Comparing mean nearest-neighbour distance, density and band gap across crystals that contain oxygen

We calculated mean nearest-neighbour distance, density and band gap for 13 crystals that contain oxygen. The method was r2SCAN+rVV10 and the program was VASP 6.6.1. The results are collected in the table below. One column needs no calculation at all. The mean atomic mass comes straight from the chemical formula.

```
crystal           structure  mean nearest-neighbour distance (Å)  density (g/cm³)  band gap (eV)  mean atomic mass (u)
BaAl2B2O7               R32                                 1.56              3.0           5.12                  27.1
ZrSn3O8                 R-3                                 2.07              7.1           2.96                  47.9
CuBiO2                 Pma2                                 1.97              7.8           1.09                  76.1
Ge3SnO6                  R3                                 1.94              5.1           3.20                  43.3
TiTeO                  P3m1                                 2.27              5.7           0.00                  63.8
BaMoO3     cubic perovskite                                 2.18              7.1           0.00                  56.3
ZrHf3O8               Pm-3m                                 2.18              9.8           3.96                  62.9
TaTl3O4               I-43m                                 2.21              9.0           2.78                 107.3
NaInO                P4/mmm                                 2.26              5.3           0.00                  51.3
NaTlO2                 R-3m                                 2.33              8.1           1.04                  64.8
AlPO4                   I-4                                 1.56              2.3           6.52                  20.3
CdTiO3               Pna2_1                                 2.01              6.3           2.66                  41.7
CdCuO2               P4/nmm                                 2.05              6.9           0.00                  52.0
```

Sorting the rows by mean nearest-neighbour distance reveals a pattern. Crystals whose mean nearest-neighbour distance is larger tend to have a mean atomic mass that is higher, though not in every case. Not every pair fits. Compare NaInO (mean nearest-neighbour distance 2.26 Å, mean atomic mass 51.3 u) with CuBiO2 (mean nearest-neighbour distance 1.97 Å, mean atomic mass 76.1 u). The mean nearest-neighbour distance is larger for NaInO, and yet the mean atomic mass is lower. Although BaMoO3 and TaTl3O4 agree closely in mean nearest-neighbour distance (2.18 Å against 2.21 Å), they differ clearly in mean atomic mass. The values are 56.3 u and 107.3 u.